I computed volume per atom, formation energy, minimum optical phonon frequency and density for 15 crystals of four elements with SevenNet-l3i5, using SevenNet 0.13.0. The results are in the table.

\begin{tabular}{lrrrrr}
\hline
crystal & structure & volume per atom (Å³) & formation energy (eV/atom) & min. optical phonon at Γ (cm⁻¹) & density (g/cm³) \\
\hline
RuWCN & P3m1 & 10.629 & 0.187 & -35.9 & 12.1 \\
Cu3Pt3SnSb & Pmm2 & 15.949 & -0.183 & 34.3 & 13.2 \\
Al6CoCu4Ir & P2/m & 13.801 & -0.328 & -65.9 & 6.7 \\
CoPtSiGe & Pm & 14.180 & -0.485 & 51.5 & 10.4 \\
VCo2PtSi2 & P2\_1/m & 12.305 & -0.597 & 67.4 & 9.4 \\
Mg2SiGeN4 & Pc & 11.479 & -0.906 & 180.1 & 3.7 \\
Mg6TeSe2S3 & P4/mmm & 20.379 & -1.181 & -89.4 & 3.6 \\
K2LiOs2O6 & R-3 & 14.117 & -1.262 & 76.4 & 6.0 \\
AlGaAu2O4 & P-3m1 & 12.037 & -1.527 & 53.6 & 9.6 \\
LaSn2PbO6 & R32 & 14.622 & -1.851 & -96.1 & 7.7 \\
Zr2GePbO6 & P4/mmm & 14.581 & -2.164 & -230.9 & 6.4 \\
Zr2HfSn3O9 & Cmmm & 14.643 & -2.334 & -166.1 & 6.5 \\
HfTi2TaO8 & P-4m2 & 10.606 & -2.952 & -128.5 & 7.6 \\
La2YAlO6 & P4/mmm & 13.667 & -3.060 & -258.9 & 5.9 \\
SrSc2TiO6 & R32 & 12.921 & -3.084 & -280.2 & 4.1 \\
\hline
\end{tabular}

The minimum optical phonon frequency is highest for Mg2SiGeN4, with 180.1 cm⁻¹, and lowest for SrSc2TiO6, with -280.2 cm⁻¹. The minimum optical phonon frequency and the formation energy tend to rise together in this table. Compare Mg2SiGeN4 and RuWCN. The minimum optical phonon frequency of Mg2SiGeN4 is higher (180.1 cm⁻¹ against -35.9 cm⁻¹), but its formation energy, -0.906 eV/atom, is lower than that of RuWCN, 0.187 eV/atom. The 3 crystals that contain silicon have a mean minimum optical phonon frequency of 99.7 cm⁻¹. The others average -99.0 cm⁻¹. Reading the table: a minus sign marks an imaginary frequency. I treat that as a sign that this form of the structure is unstable. Not all of these crystals are known to be makeable. Some are only hypothetical, and calculations like these do not settle the question.